Work function and mean nearest-neighbour distance of films that contain silicon

For 12 films that contain silicon, the table gives work function and mean nearest-neighbour distance. The values come from PBEsol calculations that I run in GPAW 26.7.0.

| crystal | crystal structure | film | work function (eV) | mean nearest-neighbour distance (Å) |
|---|---|---|---|---|
| CaAlSi(11-20) | – | 10 Å, Ca at the surface | 4.16 | 2.68 |
| NbWSi2Ge2(100) | C2/m | 8.1 Å | 4.29 | 2.58 |
| TiAlSi(001) | – | 7 Å, Al at the surface | 4.50 | 2.54 |
| Ti2AlSi3(010) | Amm2 | 7.2 Å | 4.28 | 2.54 |
| HfNiSi(110) | half-Heusler | 6.1 Å | 4.16 | 2.39 |
| HfNiSiGe(010) | P2_1/m | 7.3 Å | 4.47 | 2.39 |
| Cr4AlSi(110) | – | 8 Å, Si at the surface | 4.78 | 2.35 |
| Co2SiGe(100) | P2_1 | 13.4 Å | 4.59 | 2.32 |
| Ni2SiGe(100) | Pmn2_1 | 8.4 Å | 4.78 | 2.28 |
| Si3Ge3SnC(010) | Cm | 9.6 Å | 4.66 | 2.17 |
| Si2Ge3C(11-20) | P3m1 | 5.6 Å | 4.61 | 2.15 |
| Si4GeC(010) | Imm2 | 7.2 Å | 4.86 | 2.12 |

Of all the crystals here, CaAlSi(11-20) comes out with the largest mean nearest-neighbour distance (2.68 Å), while Si4GeC(010) has the smallest (2.12 Å). On the whole, the work function falls as the mean nearest-neighbour distance rises: where the mean nearest-neighbour distance is larger, the work function tends to be smaller. Compare NbWSi2Ge2(100) with HfNiSi(110). The mean nearest-neighbour distance is 2.58 Å for NbWSi2Ge2(100) and 2.39 Å for HfNiSi(110). The work function is 4.29 eV and 4.16 eV. So NbWSi2Ge2(100) has the larger mean nearest-neighbour distance and yet the larger work function. One more counterexample involves Si2Ge3C(11-20) and Cr4AlSi(110). For Si2Ge3C(11-20) the mean nearest-neighbour distance is 2.15 Å, and for Cr4AlSi(110) it is 2.35 Å, so Cr4AlSi(110) has the larger mean nearest-neighbour distance, but the work function of Cr4AlSi(110) (4.78 eV) is larger than that of Si2Ge3C(11-20) (4.61 eV).